Density of states near the Fermi level, work function and surface energy in a set of films with (001) faces

For 7 films with (001) faces, the table lists the density of states near the Fermi level, work function and surface energy as computed with PBE. I ran all calculations in VASP 6.6.1.

| crystal | crystal structure | film | DOS within 0.2 eV of the Fermi level (states/eV per atom) | work function (eV) | surface energy (J/m²) |
|---|---|---|---|---|---|
| Cs2AgF4(001) | I4/mmm | 7.4 Å | 0.46 | 4.1 | 0.084 |
| NbPS(001) | Immm | 18.0 Å | 0.43 | 5.1 | 1.163 |
| CoNiSiGe(001) | P2_1/m | 17.8 Å | 0.57 | 4.4 | 1.606 |
| TiNiSi(001) | P4/nmm | 18.6 Å | 0.54 | 3.5 | 1.801 |
| Hf2TiN3(001) | Immm | 18.9 Å | 0.50 | 3.7 | 2.792 |
| PtRu2(001) | Immm | 12.4 Å | 1.47 | 4.3 | 3.154 |
| Mo(001) | bcc | 11.1 Å | 0.99 | 3.9 | 3.253 |

Crystals with a higher surface energy tend to have a higher density of states near the Fermi level as well. An exception is found for Hf2TiN3(001) and CoNiSiGe(001): the surface energy of Hf2TiN3(001) is higher (2.792 J/m² against 1.606 J/m²), yet its density of states near the Fermi level is lower (0.50 states/eV per atom against 0.57 states/eV per atom). The density of states near the Fermi level ranges from 0.43 states/eV per atom for NbPS(001) to 1.47 states/eV per atom for PtRu2(001).